Crystals that contain antimony: Poisson's ratio and minimum optical phonon frequency

The table lists Poisson's ratio and minimum optical phonon frequency for 8 crystals that contain antimony, calculated with rVV10 in the unnamed plane-wave code.

```
crystal	Poisson's ratio	min. optical phonon at Γ (cm⁻¹)
GeBiSbTe4 (R-3m)	0.2406	-25
SbAsTe3 (C2/m)	0.2561	-49
BiSbTe3 (P2/m)	0.2580	34
SnSb2Te2Se2 (R3m)	0.2600	33
ScSbTe2Se (R3m)	0.2649	47
In2Bi2Sb2Te9 (C2/m)	0.3140	27
InSbSe3 (R3m)	0.3499	43
NiSbS3 (C2/m)	0.3972	59
```

- The minimum optical phonon frequency ranges from −49 cm⁻¹ for SbAsTe3 to 59 cm⁻¹ for NiSbS3.
- A higher minimum optical phonon frequency tends to go with a higher Poisson's ratio in this set.
- Compare BiSbTe3 with In2Bi2Sb2Te9: minimum optical phonon frequency 34 cm⁻¹ and 27 cm⁻¹, Poisson's ratio 0.2580 and 0.3140. Here the higher minimum optical phonon frequency comes with the lower Poisson's ratio.
- Averaged over the 3 crystals that contain selenium, the minimum optical phonon frequency is 41 cm⁻¹. The remaining entries average 9 cm⁻¹.

Phonon table: negative frequencies stand for imaginary ones. Where they appear, the structure is not stable in this arrangement. Calculations of this kind do not show whether all of these crystals can be made. Some of them exist only on paper.